The table below lists the volume per atom and degree of spin polarisation near the Fermi level of 8 crystals of space group Pm-3m. All values were calculated with PBE in VASP 6.6.1.

| crystal | volume per atom (Å³) | degree of spin polarisation (%) |
|---|---|---|
| La3MnBr3 | 32.25 | 1.2 |
| Cr3PtN | 11.28 | 5.8 |
| Mn3AsC | 11.04 | 19.5 |
| Co3SnC | 11.35 | 24.1 |
| Mn3AlN | 10.70 | 26.0 |
| HgRu3C | 13.84 | 26.9 |
| ZnCo3C | 10.40 | 57.6 |
| NdB6 | 10.09 | 96.3 |

The volume per atom ranges from 10.09 Å³ for NdB6 to 32.25 Å³ for La3MnBr3. In general, the volume per atom tends to be smaller where the degree of spin polarisation near the Fermi level is higher. This is a tendency, not a strict rule. Not all crystals follow the trend, as HgRu3C and Mn3AsC show. The degree of spin polarisation near the Fermi level is higher for HgRu3C (26.9 % versus 19.5 %), but the volume per atom of HgRu3C, 13.84 Å³, is larger than that of Mn3AsC, 11.04 Å³.

Measured volumes are usually slightly smaller than those from PBE, which means that the calculated densities are slightly too low.